## Crystals of space group Cmcm: lattice parameter b and Grüneisen parameter

These are calculated values, not measured ones: lattice parameter b and Grüneisen parameter for 10 crystals of space group Cmcm, computed with r2SCAN using VASP.

| crystal | b (Å) | Grüneisen parameter at 300 K |
|---|---|---|
| Sn | 12.904 | 0.49 |
| Si | 10.706 | 0.32 |
| ZrSi | 9.945 | 1.59 |
| HfSi | 9.789 | 1.64 |
| NbSi | 9.404 | 1.86 |
| TiSi | 9.366 | 1.50 |
| VInO4 | 8.518 | 0.51 |
| ScVO4 | 8.438 | 0.55 |
| VGaO4 | 8.202 | 0.77 |
| VAlO4 | 8.069 | 0.75 |

Sorting by lattice parameter b does not put the Grüneisen parameter in any recognizable order.